**Calculation results for crystals of two elements, densities of states near the Fermi level**

Calculations with LDA in VASP gave the densities of states near the Fermi level of 11 crystals of two elements. These values are collected in the table. All structures had first been relaxed with PBEsol. Unlike the other columns, the mean atomic mass is fixed by the formula. It was not calculated.

```
crystal               DOS within 0.2 eV of the Fermi level (states/eV per atom)  mean atomic mass (u)
YBi (rock salt)                                                            0.15                148.94
AlAu (Pnma)                                                                0.24                111.98
Al2Cu (antifluorite)                                                       0.28                 39.17
Ni3Sn4 (C2/m)                                                              0.41                 92.99
In2Bi (P-6m2)                                                              0.46                146.21
CoTe2 (Pnnm)                                                               0.84                104.71
Li2I3 (R-3c)                                                               0.98                 78.92
IrMo3 (Pm-3n)                                                              1.17                120.02
Y3Au2 (P4/mbm)                                                             1.21                132.13
Zr2Cu (I4/mcm)                                                             1.27                 82.00
CuIr2 (fluorite)                                                           1.45                149.33
```

The table shows no clear relation between the mean atomic mass and the density of states near the Fermi level.